### Density of states near the Fermi level and net spin moment per atom of crystals that contain bismuth, as calculated

For 6 crystals that contain bismuth we calculated the density of states near the Fermi level and net spin moment per atom with PBEsol in PySCF, and the table collects the results.

```
crystal    structure  DOS within 0.2 eV of the Fermi level (states/eV per atom)  net moment per atom (μB)
TbBi       rock salt                                                       3.53                      3.25
SmBi       rock salt                                                       1.61                      2.86
SmBiTe        P4/nmm                                                       2.42                      1.88
EuZn2BiP        P3m1                                                       0.16                      1.40
CrCoBi2O6       P4mm                                                       0.31                      0.30
TiAl2BiO6     P4/mmm                                                       0.26                      0.10
```

If you sort by net spin moment per atom, the density of states near the Fermi level tends to climb along with it. It is a tendency, not a strict rule. SmBi and SmBiTe go against the trend. SmBi has the larger net spin moment per atom of the two (2.86 μB versus 1.88 μB), but its density of states near the Fermi level of 1.61 states/eV per atom is lower than the 2.42 states/eV per atom we get for SmBiTe. The density of states near the Fermi level spans from 0.16 states/eV per atom for EuZn2BiP up to 3.53 states/eV per atom for TbBi. One caution: from calculations like these we cannot tell whether all of these crystals can be made, and some of them exist only on paper.